Crystals of three elements and their minimum direct gaps

For 10 crystals of three elements, the minimum direct gaps were calculated with r2SCAN. The calculations were run in VASP, and the results are collected in the table below. The geometries used here come from an earlier relaxation with PBEsol. The mean atomic mass is determined by the formula and does not depend on the calculations.

| crystal | minimum direct gap (eV) | mean atomic mass (u) |
|---|---|---|
| In2CdSe4 (spinel) | 0.940 | 94 |
| AlGaSe3 (C2/m) | 0.370 | 67 |
| Ce2HfO6 (Immm) | 2.296 | 62 |
| Ta2Te2O9 (Fdd2) | 3.472 | 59 |
| CdSnO3 (C2/m) | 1.078 | 56 |
| Y5InN6 (C2/m) | 1.559 | 54 |
| Ga3InN4 (P-4m2) | 1.263 | 48 |
| KYF4 (R-3m) | 8.028 | 34 |
| YVO4 (I4_1/amd) | 3.275 | 34 |
| Mg3ZnO4 (P4/mmm) | 4.338 | 25 |

The minimum direct gap ranges from 0.370 eV for AlGaSe3 to 8.028 eV for KYF4. The mean atomic mass and the minimum direct gap tend to move in opposite directions. The tendency does not hold for Ta2Te2O9 and Ga3InN4. Of the two, Ta2Te2O9 has the higher mean atomic mass, at 59 u compared with 48 u. Its minimum direct gap, however, is larger: 3.472 eV compared with 1.263 eV. Ce2HfO6 and CdSnO3 likewise do not follow the tendency. With 62 u, Ce2HfO6 has a higher mean atomic mass than CdSnO3, which reaches 56 u. The minimum direct gap of Ce2HfO6 is nonetheless larger, at 2.296 eV against 1.078 eV. The mean minimum direct gap is 4.287 eV for the 3 crystals that contain yttrium. It is 1.965 eV for all other crystals in the table.